## Crystals of four elements: volume per atom, maximum atomic spin moment and formation energy

Calculated with PBE+U in VASP, the volume per atom, maximum atomic spin moment and formation energy of 11 crystals of four elements are collected in the table below. Mean atomic masses in the table follow directly from the formulas and are not results of the calculations.

| crystal | structure | volume per atom (Å³) | max. spin moment of an atom (μB) | formation energy (eV/atom) | mean atomic mass (u) |
|---|---|---|---|---|---|
| Gd3In2Pd6Sn3 | Pmmn | 21.22 | 6.95 | -0.727 | 121.15 |
| LiMgMnF6 | C2/c | 11.07 | 3.82 | -3.217 | 22.24 |
| LiTaVO4 | P4_322 | 11.81 | 2.65 | -2.804 | 43.26 |
| SrCrAlO4 | C2 | 15.14 | 2.90 | -2.838 | 32.94 |
| LiCoPtO4 | Imma | 10.56 | 0.00 | -1.488 | 46.42 |
| V2FeAuO8 | P2_1/m | 12.22 | 4.26 | -1.672 | 40.22 |
| Mn2NiWO6 | R3 | 11.47 | 4.60 | -1.958 | 44.84 |
| CsK2VF7 | P4/mbm | 18.21 | 0.98 | -3.131 | 35.91 |
| RbVFeF7 | Cmcm | 14.20 | 3.79 | -2.927 | 32.52 |
| Mn2CoSn3O9 | C2/c | 13.33 | 4.60 | -1.834 | 44.60 |
| LiVZnF6 | P4_2nm | 11.70 | 1.90 | -3.034 | 26.36 |

Taken over the whole table, a higher formation energy is mostly found together with a higher mean atomic mass. With a mean atomic mass of 44.84 u, Mn2NiWO6 exceeds V2FeAuO8 (40.22 u) in this respect, yet the formation energy of Mn2NiWO6, -1.958 eV/atom, is lower than that of V2FeAuO8, -1.672 eV/atom. At -0.727 eV/atom, the formation energy of Gd3In2Pd6Sn3 is the highest in the set. That of LiMgMnF6, -3.217 eV/atom, is the lowest.